The table lists the minimum direct gap, ionisation energy and electron affinity of 8 films that contain gallium, calculated with MS2 in GPAW. The structures had been relaxed with PBEsol before these calculations.

```json
[
  {"crystal": "GaN(110)", "crystal structure": "zinc blende", "film": "7.9 Å", "minimum direct gap (eV)": 1.867, "ionisation energy (eV)": 5.9, "electron affinity (eV)": 4.156},
  {"crystal": "Al2GaP3(11-20)", "crystal structure": "P3m1", "film": "5.8 Å", "minimum direct gap (eV)": 0.756, "ionisation energy (eV)": 5.8, "electron affinity (eV)": 5.141},
  {"crystal": "Al4GaP5(100)", "crystal structure": "I-4", "film": "17.3 Å", "minimum direct gap (eV)": 1.512, "ionisation energy (eV)": 5.8, "electron affinity (eV)": 4.601},
  {"crystal": "GaCuSe2(110)", "crystal structure": "I-42d", "film": "4.0 Å", "minimum direct gap (eV)": 2.128, "ionisation energy (eV)": 5.6, "electron affinity (eV)": 3.548},
  {"crystal": "GaP(110)", "crystal structure": "zinc blende", "film": "11.5 Å", "minimum direct gap (eV)": 2.039, "ionisation energy (eV)": 5.6, "electron affinity (eV)": 4.264},
  {"crystal": "GaIn3As2P2(010)", "crystal structure": "Cm", "film": "4.2 Å", "minimum direct gap (eV)": 2.086, "ionisation energy (eV)": 5.4, "electron affinity (eV)": 3.630},
  {"crystal": "GaAs(110)", "crystal structure": "zinc blende", "film": "4.0 Å", "minimum direct gap (eV)": 1.919, "ionisation energy (eV)": 5.4, "electron affinity (eV)": 3.686},
  {"crystal": "GaAlAs2(010)", "crystal structure": "Pmc2_1", "film": "20.8 Å", "minimum direct gap (eV)": 1.505, "ionisation energy (eV)": 5.3, "electron affinity (eV)": 3.803}
]
```

Values of minimum direct gap range from 0.756 eV for Al2GaP3(11-20) to 2.128 eV for GaCuSe2(110). Across the table, a larger electron affinity generally occurs with a smaller minimum direct gap. Exceptions exist. One is GaP(110), whose electron affinity of 4.264 eV is larger than the 3.803 eV of GaAlAs2(010), while its minimum direct gap of 2.039 eV is larger than the 1.505 eV of GaAlAs2(010).